Calculated minimum optical phonon frequency, formation energy, density and basal-plane product of resistivity and mean free path of crystals of space group P6/mmm

The table lists the minimum optical phonon frequency, formation energy, density and basal-plane product of resistivity and mean free path of 11 crystals of space group P6/mmm, calculated with PBEsol in Quantum ESPRESSO 7.5.

```
crystal  min. optical phonon at Γ (cm⁻¹)  formation energy (eV/atom)  density (g/cm³)  basal-plane product of resistivity and mean free path (×10⁻¹⁶ Ω m²)
CrP2                             −186.77                       0.397              5.0                                                                  5.7
LaCu2                             122.67                      −0.174              7.5                                                                  9.6
MoB2                              297.96                      −0.343              7.6                                                                  5.6
CrB2                              427.79                      −0.372              5.5                                                                  6.8
LaHg2                              47.34                      −0.593             11.8                                                                 16.3
TaB2                              415.02                      −0.711             12.4                                                                  5.8
NbB2                              433.24                      −0.791              7.0                                                                  6.1
VB2                               487.44                      −0.798              5.2                                                                  7.6
HfB2                              450.79                      −1.084             11.4                                                                 20.9
ZrB2                              461.24                      −1.084              6.2                                                                 21.9
TiB2                              525.97                      −1.129              4.6                                                                 20.8
```

A higher formation energy is mostly accompanied by a smaller basal-plane product of resistivity and mean free path. LaCu2 deviates from this trend: its formation energy (−0.174 eV/atom) exceeds that of TaB2 (−0.711 eV/atom), yet its basal-plane product of resistivity and mean free path (9.6 ×10⁻¹⁶ Ω m²) is larger than that of TaB2 (5.8 ×10⁻¹⁶ Ω m²).

ZrB2 has the largest basal-plane product of resistivity and mean free path in the table (21.9 ×10⁻¹⁶ Ω m²), and MoB2 has the smallest basal-plane product of resistivity and mean free path (5.6 ×10⁻¹⁶ Ω m²). The homologous series VB2 7.6 ×10⁻¹⁶ Ω m², NbB2 6.1 ×10⁻¹⁶ Ω m², TaB2 5.8 ×10⁻¹⁶ Ω m² shows a monotonic decrease of basal-plane product of resistivity and mean free path. Phonon frequencies with a negative sign correspond to imaginary modes and mark the structure as unstable in its present form.